We calculate the defect formation energy and maximum gap near the Fermi level of 10 yttrium vacancies with r2SCAN, using GPAW, and collect the values in the table below.

| crystal | crystal structure | defect | defect formation energy (eV) | max. gap near the Fermi level (eV) |
|---|---|---|---|---|
| YTaO4 | P2/c | Y vacancy, cell of 23 atoms | 15.557 | 2.996 |
| YClO | P4/nmm | Y vacancy, cell of 23 atoms | 14.197 | 4.181 |
| YAlO3 | Imma | Y vacancy, cell of 39 atoms | 13.633 | 4.588 |
| Y2ScAlO6 | R-3 | Y vacancy, cell of 39 atoms | 13.006 | 4.543 |
| NaYS2 | R-3m | Y vacancy, cell of 27 atoms | 10.739 | 2.635 |
| YScInN3 | P3m1 | Y vacancy, cell of 23 atoms | 9.035 | 1.421 |
| Na3CaYSe4 | P-43m | Y vacancy, cell of 35 atoms | 8.995 | 3.051 |
| YScAlN3 | Cm | Y vacancy (site 2 of 2), cell of 23 atoms | 8.577 | 0.551 |
| Y3C2I | P-3m1 | Y vacancy (6-fold site), cell of 23 atoms | 7.698 | 0.400 |
| Y2CS | R-3m | Y vacancy, cell of 27 atoms | 7.533 | 0.583 |

Where the defect formation energy is higher, the maximum gap near the Fermi level is mostly larger too. An exception is the Y vacancy in YTaO4: its defect formation energy of 15.557 eV is higher than that of the Y vacancy in Y2ScAlO6 (13.006 eV), while its maximum gap near the Fermi level of 2.996 eV is smaller than that of the Y vacancy in Y2ScAlO6 (4.543 eV). The 4 crystals that contain oxygen have a mean maximum gap near the Fermi level of 4.077 eV, the others a mean of 1.440 eV. All defects here carry no charge. Their energies assume exchange of atoms with the pure elements.